Here you find 12 tantalum vacancies with their maximum shift of a host atom and density of states near the Fermi level, each calculated with PBEsol in the unnamed plane-wave code.

| crystal | crystal structure | defect | max. shift of a host atom (Å) | DOS within 0.4 eV of the Fermi level (states/eV per atom) |
|---|---|---|---|---|
| TaTeS | F-43m | Ta vacancy, cell of 23 atoms | 0.54 | 0.51 |
| Ta3V | P2/m | Ta vacancy (14-fold site), −0.8% biaxial strain in the (001) plane, cell of 31 atoms | 0.29 | 1.33 |
| Ta7Nb9 | Pm-3m | Ta vacancy (site 2 of 3), cell of 31 atoms | 0.15 | 1.21 |
| Ta4Co3 | P6/mmm | Ta vacancy (15-fold site), cell of 27 atoms | 0.14 | 1.07 |
| Ta3Nb3C2N4 | Cm | Ta vacancy (next to 1 C and 5 N), cell of 35 atoms | 0.13 | 0.33 |
| HfTaCN | Cm | Ta vacancy (site 2 of 3), cell of 23 atoms | 0.12 | 0.29 |
| HfTaC2 | R-3m | Ta vacancy, cell of 27 atoms | 0.10 | 0.24 |
| Ta2WMoP4 | Amm2 | Ta vacancy (site 1 of 2), cell of 23 atoms | 0.10 | 0.35 |
| Ta6AlSiC4 | P-6m2 | Ta vacancy (site 3 of 3), cell of 47 atoms | 0.09 | 0.32 |
| ZrTa5C6 | P-3m1 | Ta vacancy (site 1 of 3), cell of 47 atoms | 0.08 | 0.27 |
| Ta5NbC3 | Cm | Ta vacancy (site 2 of 5), cell of 35 atoms | 0.08 | 0.43 |
| Ta3NbC4 | Cmmm | Ta vacancy (site 1 of 2), cell of 31 atoms | 0.08 | 0.31 |

- You can see a tendency for the density of states near the Fermi level to be higher where the maximum shift of a host atom is larger.
- The Ta vacancy in HfTaCN and the Ta vacancy in Ta5NbC3 go against the tendency. The maximum shift of a host atom of the Ta vacancy in HfTaCN is larger (0.12 Å, compared with 0.08 Å), and still its density of states near the Fermi level is lower: 0.29 states/eV per atom compared with 0.43 states/eV per atom.
- If you average the maximum shift of a host atom over the 7 crystals that contain carbon, you get 0.10 Å. For the remaining crystals you get 0.24 Å.